Lattice parameter a and formation energy of crystals of space group P-6m2 that contain sulfur

For this report, 8 crystals of space group P-6m2 that contain sulfur were studied. Their lattice parameter a and formation energy, as calculated with rev-vdW-DF2 in CP2K, are shown in the table. It should be said that the mean atomic mass is taken from the formula and not from the calculations.

```
crystal   a (Å)  mean atomic mass (u)  formation energy (eV/atom)
ZrMoS4    3.370                  52.6                      −1.220
ZrWS4     3.356                  67.2                      −1.197
HfMoS4    3.339                  67.1                      −1.270
WSnSe2S2  3.338                  87.4                      −0.327
W2Se3S    3.278                 106.1                      −0.655
MoSeS     3.243                  69.0                      −0.864
TiMoS4    3.241                  45.3                      −1.238
ReMo3S8   3.185                  60.9                      −0.890
```

Among these crystals, the formation energy is highest for WSnSe2S2 (−0.327 eV/atom) and lowest for HfMoS4 (−1.270 eV/atom). When the crystals are compared, those with a higher formation energy usually also show a higher mean atomic mass, though there may be exceptions. An exception is ZrMoS4: its formation energy is higher than that of HfMoS4 (−1.220 eV/atom against −1.270 eV/atom), yet its mean atomic mass is lower (52.6 u against 67.1 u). If the table is split, the 3 crystals that contain selenium give a mean formation energy of −0.615 eV/atom, and the remaining crystals give −1.163 eV/atom.